Debye temperature, c-axis product of resistivity and mean free path, Fermi velocity and c-axis Drude plasma energy of crystals of three elements

We calculated the Debye temperature, c-axis product of resistivity and mean free path, Fermi velocity and c-axis Drude plasma energy of 9 crystals of three elements. The method was r2SCAN. The program was the unnamed code. The results are collected in the table below.

```
crystal           elastic Debye temperature (K)  c-axis product of resistivity and mean free path (×10⁻¹⁶ Ω m²)  mean Fermi velocity (×10⁵ m/s)  c-axis Drude plasma energy (eV)
TiAgIr2 (P4/mmm)                            370                                                          13.843                             3.1                              3.5
AlCuIr2 (P3m1)                              400                                                          13.264                             2.9                              3.7
Ti2NiW (P4/mmm)                             339                                                          14.493                             3.5                              3.9
AgRh2Ru (P3m1)                              348                                                          10.534                             3.1                              4.2
NiAgRu2 (P4/mmm)                            373                                                           8.041                             3.4                              4.8
TaMoN2 (P-6m2)                              606                                                           8.341                             4.7                              5.5
HfNbC2 (P4/mmm)                             652                                                           8.980                             7.5                              6.7
HfTaC2 (P4/mmm)                             575                                                           9.058                             8.5                              7.0
NbIrRu2 (P4/mmm)                            461                                                           5.540                             4.9                              7.5
```

Let us start with the Debye temperature. HfNbC2 has the highest Debye temperature in the table, at 652 K. Ti2NiW has the lowest, at 339 K. The Debye temperature and the c-axis Drude plasma energy tend to move together. Where the Debye temperature is higher, the c-axis Drude plasma energy is usually higher too. A few crystals may not follow this. Take TiAgIr2 and Ti2NiW as a counterexample. Their Debye temperature values are 370 K and 339 K. Their c-axis Drude plasma energy values are 3.5 eV and 3.9 eV. So TiAgIr2 has the higher Debye temperature, but its c-axis Drude plasma energy is lower.